This table summarizes minimum optical phonon frequency and density of 10 crystals that contain zinc, as computed at the MACE-MPA-0 level with MACE 0.3.16.

```
crystal	structure	min. optical phonon at Γ (cm⁻¹)	density (g/cm³)
Zn3Cd3Te5S	Pmmm	-137.53	6.6
ZnCdO2	P4/mmm	-99.30	7.2
ZnPb3Te4	R-3m	-25.62	7.7
ZnSnBiP	Pmm2	17.54	6.1
Zn3SiSe	P3m1	19.16	4.7
ZnHg3Se2S2	Cm	21.66	6.8
MgZn2HgO4	Pm	36.68	6.4
MgZn3Te2Se2	Pm	46.41	4.8
CaZn5O6	Cm	74.93	4.8
Li6ZnCl8	Fm-3m	91.35	2.3
```

The data show a tendency for density to be lower where minimum optical phonon frequency is higher. Compared with Zn3Cd3Te5S, ZnPb3Te4 has a higher minimum optical phonon frequency (−25.62 cm⁻¹ versus −137.53 cm⁻¹) and yet a higher density (7.7 g/cm³ versus 6.6 g/cm³).

Where the table lists a negative phonon frequency, the frequency is imaginary. This result implies that the crystal is not stable in the structure considered.